Calculated values of density, band gap and volume per atom for 7 crystals that contain bromine are collected in the table. The calculations used r2SCAN+rVV10 in VASP. Only the formula is needed for the mean atomic mass, so this column is not a calculated result.

| crystal | mean atomic mass (u) | density (g/cm³) | band gap (eV) | volume per atom (Å³) |
|---|---|---|---|---|
| PbBr2 (CdI2 type) | 122.34 | 5.8 | 2.8 | 35.23 |
| PbBr2 (P3m1) | 122.34 | 5.8 | 2.9 | 35.22 |
| InBr (Cmcm) | 97.36 | 5.2 | 1.0 | 31.27 |
| AgBr (rock salt) | 93.89 | 6.6 | 1.2 | 23.64 |
| ZrBr (R-3m) | 85.56 | 5.7 | 0.0 | 25.13 |
| CuBr2 (CdI2 type) | 74.45 | 5.3 | 0.0 | 23.27 |
| VMoP2Br2 (P-6m2) | 61.44 | 4.7 | 0.0 | 21.50 |

A tendency is clear: where the mean atomic mass is higher, the band gap is mostly larger too. Compare InBr with AgBr: InBr has the higher mean atomic mass, 97.36 u against 93.89 u, and still its band gap (1.0 eV) is smaller than that of AgBr (1.2 eV).